Calculated with PBE+D4 in CP2K 2026.2, the volume per atom and density of 7 crystals of space group P3m1 are listed here. The mean atomic mass is not a calculated result but follows from the formula.

| crystal | volume per atom (Å³) | mean atomic mass (u) | density (g/cm³) |
|---|---|---|---|
| Al2PN | 14.82 | 24.74 | 2.772 |
| AlGa2As3 | 22.96 | 65.20 | 4.716 |
| GaIn2P3 | 23.88 | 65.38 | 4.546 |
| AlGaInAs3 | 24.76 | 72.72 | 4.876 |
| GaInAs2 | 25.89 | 83.60 | 5.362 |
| Cd2SeS | 26.95 | 83.96 | 5.174 |
| Ga2In2TeSe3 | 28.37 | 91.70 | 5.366 |

The volume per atom is largest for Ga2In2TeSe3 and smallest for Al2PN. Sorted by volume per atom, the crystals stand in exactly the same order as sorted by mean atomic mass.